**Point defects in crystals that contain molybdenum: distance to the site's neighbours, change in volume per atom and density of states near the Fermi level**

The table below lists the distance to the site's neighbours, change in volume per atom and density of states near the Fermi level of 12 point defects in crystals that contain molybdenum, all calculated with r2SCAN in the unnamed plane-wave code.

```
crystal     crystal structure                      defect  mean distance to neighbours (Å)  change in volume (%)  DOS within 0.4 eV of the Fermi level (states/eV per atom)
PtMo3                   Pm-3n  Au-doped, cell of 32 atoms                            2.805                  0.31                                                      0.953
TiMoSi                   Ima2  Al-doped, cell of 24 atoms                            2.584                  0.87                                                      0.710
Mo                        bcc                     6.25% W                            2.731                 -0.03                                                      0.614
GaMo2C               P6_3/mmc   V-doped, cell of 32 atoms                            2.022                 -0.72                                                      0.562
Ir3Mo                P6_3/mmc                    16.7% Nb                            2.751                  0.48                                                      0.559
W2MoN3                    R32                    12.5% Ta                            2.183                  0.52                                                      0.509
TaMoC2                  P-6m2   N-doped, cell of 48 atoms                            2.229                 -0.24                                                      0.457
TiMo2SiC4                P3m1                      25% Ta                            2.046                  1.43                                                      0.452
MoAs                 P6_3/mmc   W-doped, cell of 32 atoms                            2.557                 -0.02                                                      0.450
TiNb2MoSi8               C222  Ge-doped, cell of 24 atoms                            2.852                  0.80                                                      0.344
MoP2                   Cmc2_1                    12.5% Ag                            2.621                  2.51                                                      0.264
AlMoB                    Cmcm                       25% W                            2.353                 -0.07                                                      0.201
```

The highest density of states near the Fermi level in the table belongs to Au-doped PtMo3 (0.953 states/eV per atom), the lowest to AlMoB with 25% W (0.201 states/eV per atom). Between the change in volume per atom and the density of states near the Fermi level no clear relation can be seen in this table.